# Computed density, volume per atom and formation energy for a set of crystals of four elements

Using VASP 6.6.1 at the r2SCAN+rVV10 level, we calculated the density, volume per atom and formation energy of 11 crystals of four elements. The results are tabulated below. The mean atomic mass column is taken from the formula rather than from the calculations.

| crystal | structure | density (g/cm³) | mean atomic mass (u) | volume per atom (Å³) | formation energy (eV/atom) |
|---|---|---|---|---|---|
| TiSn3SeS7 | P3m1 | 4.32 | 58.9 | 22.68 | −0.7830 |
| AlB3Sb2N2 | P3m1 | 4.71 | 41.4 | 14.58 | 0.2779 |
| Ni2As2Se3S3 | R3 | 5.07 | 60.0 | 19.67 | −0.1649 |
| In3B3P2N4 | P3m1 | 5.35 | 41.2 | 12.81 | 0.0207 |
| Al4In2Sb3N3 | P3m1 | 5.52 | 62.1 | 18.66 | −0.3548 |
| V2Ge2SnC | P3m1 | 6.19 | 63.0 | 16.89 | 0.4233 |
| GaGe2SbTe5 | P3m1 | 6.37 | 108.3 | 28.22 | −0.1033 |
| BiSbTeSe2 | R3m | 6.84 | 123.3 | 29.93 | −0.2711 |
| YGaInN3 | Imm2 | 7.12 | 52.6 | 12.26 | −0.7232 |
| NbReTe3S | P3m1 | 7.90 | 115.7 | 24.30 | −0.2684 |
| ReWTe3S | P3m1 | 9.09 | 130.8 | 23.89 | −0.0615 |

The volume per atom ranges from 12.26 Å³ for YGaInN3 to 29.93 Å³ for BiSbTeSe2. The volume per atom and the mean atomic mass broadly move together: crystals with a larger volume per atom mostly show a higher mean atomic mass.

For TiSn3SeS7 and V2Ge2SnC the pattern is reversed: TiSn3SeS7 has the larger volume per atom (22.68 Å³ vs 16.89 Å³) but the lower mean atomic mass (58.9 u vs 63.0 u). GaGe2SbTe5 and ReWTe3S provide a further counter-example. The volume per atom is larger for GaGe2SbTe5 than for ReWTe3S, at 28.22 Å³ and 23.89 Å³ respectively, whereas the mean atomic mass of GaGe2SbTe5 (108.3 u) is lower than that of ReWTe3S (130.8 u). For the 4 entries that contain tellurium, the mean volume per atom comes to 26.59 Å³. For all other entries it is 16.79 Å³.